### Table of films with (110) faces with work function, surface energy and density of states near the Fermi level

The table lists the work function, surface energy and density of states near the Fermi level of 16 films with (110) faces. All values were calculated with PBE in SIESTA 5.4.2.

```
crystal,crystal structure,film,work function (eV),surface energy (J/m²),DOS within 0.2 eV of the Fermi level (states/eV per atom)
Al2Cu(110),antifluorite,16.4 Å,4.3,1.366,0.3
CdCu2(110),I4/mmm,8.7 Å,4.3,1.230,0.3
ZrTiN2(110),P4/mmm,6.7 Å,2.3,1.316,0.4
Al2Pt(110),antifluorite,16.8 Å,4.3,1.431,0.5
NbN(110),zinc blende,16.8 Å,3.9,0.419,0.5
MnNi2Si(110),Heusler,6.0 Å,4.4,1.746,0.5
MnAlCoCu(110),P4mm,8.3 Å,4.4,1.819,0.6
Ni2Si(110),antifluorite,13.2 Å,4.7,1.740,0.6
CoNiSi2(110),Pmm2,6.6 Å,4.7,1.390,0.6
ReWB(110),Fmmm,8.1 Å,4.0,3.354,0.7
AlCo(110),CsCl type,8.0 Å,4.7,2.302,0.7
Fe2CoPd(110),P4/mmm,3.9 Å,4.4,2.190,0.8
Fe2PdPt(110),P4/mmm,7.7 Å,4.4,2.156,1.0
ScRu(110),CsCl type,18.2 Å,3.7,1.954,1.0
Ti2ZnPt(110),P4mm,4.6 Å,3.6,1.713,1.0
HgRu2Si(110),P4/mmm,4.1 Å,4.3,1.917,1.8
```

Crystals with a higher surface energy mostly have a higher density of states near the Fermi level as well. An exception is ReWB(110). Its surface energy of 3.354 J/m² is higher than the 1.917 J/m² of HgRu2Si(110). Its density of states near the Fermi level of 0.7 states/eV per atom is lower than the 1.8 states/eV per atom of HgRu2Si(110).

Compare AlCo(110) with Ti2ZnPt(110). The surface energy is 2.302 J/m² for AlCo(110) and 1.713 J/m² for Ti2ZnPt(110). AlCo(110) thus has the higher surface energy. Its density of states near the Fermi level is nevertheless lower, with 0.7 states/eV per atom versus 1.0 states/eV per atom. This is another exception. ScRu(110) and HgRu2Si(110) have nearly the same surface energy: 1.954 J/m² and 1.917 J/m². Their densities of states near the Fermi level differ clearly: 1.0 states/eV per atom and 1.8 states/eV per atom.